### Crystals that contain platinum: calculated Poisson's ratio, formation energy, elastic constant C12 and Young's modulus

The values of Poisson's ratio, formation energy, elastic constant C12 and Young's modulus below were calculated, not measured. They cover 12 crystals that contain platinum and were obtained with PET-OMat-S in UPET.

```
crystal              Poisson's ratio  formation energy (eV/atom)  C12 (GPa)  Young's modulus (GPa)
CaPt2 (cubic Laves)           0.3168                      -0.954      98.35                  138.6
Al5Ni4Pt (P4/mmm)             0.3324                      -0.709     142.83                  164.2
ScIn3Pt2 (R3m)                0.3786                      -0.659      72.45                   64.8
TaPt3 (Cu3Au type)            0.3998                      -0.575     251.35                  169.2
FeNi3Pt4 (P-4m2)              0.3280                      -0.132     185.21                  217.5
Mn9Ni2Pt (P4/mmm)             0.2323                      -0.102     111.23                  235.8
AgPt (NiAs type)              0.3483                      -0.054     116.89                  143.5
FeNi4Pd2Pt (P4mm)             0.3047                      -0.052     136.91                  199.7
Pd3Pt (Cu3Au type)            0.3859                      -0.035     165.57                  124.0
Co5Ni4Pt (P3m1)               0.2977                       0.033     144.30                  235.9
HgPt (P4/mmm)                 0.3909                       0.058     105.44                   92.7
Pt3Ru (Cu3Au type)            0.3468                       0.070     193.84                  213.7
```

Where the Young's modulus is higher, the Poisson's ratio is usually lower. One exception involves TaPt3 and CaPt2. Of the two, TaPt3 has the higher Young's modulus, 169.2 GPa to 138.6 GPa. Its Poisson's ratio, at 0.3998, is higher than the 0.3168 of CaPt2.